### Crystals that contain ruthenium: elastic constant C12, Young's modulus and Poisson's ratio

The table below lists the elastic constant C12, Young's modulus and Poisson's ratio of 9 crystals that contain ruthenium, all calculated with SevenNet-l3i5 in SevenNet.

```json
[
  {"crystal": "Co3Ru4", "structure": "R-3m", "C12 (GPa)": 254, "Young's modulus (GPa)": 246.8, "Poisson's ratio": 0.341},
  {"crystal": "CoNiRu", "structure": "I4mm", "C12 (GPa)": 112, "Young's modulus (GPa)": 243.5, "Poisson's ratio": 0.332},
  {"crystal": "Ba2TiRuO6", "structure": "Fm-3m", "C12 (GPa)": 105, "Young's modulus (GPa)": 215.3, "Poisson's ratio": 0.274},
  {"crystal": "V2MnRu", "structure": "P4/mmm", "C12 (GPa)": 242, "Young's modulus (GPa)": 205.3, "Poisson's ratio": 0.387},
  {"crystal": "Ni4Ru5", "structure": "I4/mmm", "C12 (GPa)": 201, "Young's modulus (GPa)": 204.1, "Poisson's ratio": 0.377},
  {"crystal": "BaCu3Ru4O12", "structure": "Im-3", "C12 (GPa)": 148, "Young's modulus (GPa)": 184.5, "Poisson's ratio": 0.350},
  {"crystal": "PdRu", "structure": "P-3m1", "C12 (GPa)": 184, "Young's modulus (GPa)": 163.4, "Poisson's ratio": 0.376},
  {"crystal": "AlRu2W", "structure": "Heusler", "C12 (GPa)": 231, "Young's modulus (GPa)": 142.2, "Poisson's ratio": 0.403},
  {"crystal": "RuBiO3", "structure": "R3m", "C12 (GPa)": 122, "Young's modulus (GPa)": 75.3, "Poisson's ratio": 0.385}
]
```

- Of all entries, Co3Ru4 has the highest Young's modulus at 246.8 GPa, and RuBiO3 has the lowest Young's modulus at 75.3 GPa.
- On the whole, Young's modulus and Poisson's ratio pull in opposite directions here: where the Young's modulus is higher, the Poisson's ratio is usually lower.
- Exceptions exist. Take V2MnRu: its Young's modulus, 205.3 GPa, is higher than that of PdRu, 163.4 GPa. Yet its Poisson's ratio, 0.387, is higher than that of PdRu, 0.376.